Results for crystals of space group P6_3/mmc that contain antimony: density and mean nearest-neighbour distance

The following 6 crystals of space group P6_3/mmc that contain antimony were calculated with PET-OMat-S in UPET. The table gives their density and mean nearest-neighbour distance.

| crystal | density (g/cm³) | mean nearest-neighbour distance (Å) |
|---|---|---|
| Ni3Sb | 9.60 | 2.58 |
| PdSb | 7.53 | 2.65 |
| SiSb | 4.62 | 2.69 |
| Ti3Sb | 6.17 | 2.88 |
| SrCuSb | 5.72 | 2.89 |
| K3Sb | 2.24 | 3.57 |

Crystals with a larger mean nearest-neighbour distance tend to have a lower density, though not without exception. Compare Ti3Sb and SiSb: the mean nearest-neighbour distance is 2.88 Å for Ti3Sb and 2.69 Å for SiSb, so Ti3Sb has the larger mean nearest-neighbour distance. Its density is nevertheless higher, at 6.17 g/cm³ against 4.62 g/cm³. The mean nearest-neighbour distance ranges from 2.58 Å for Ni3Sb to 3.57 Å for K3Sb.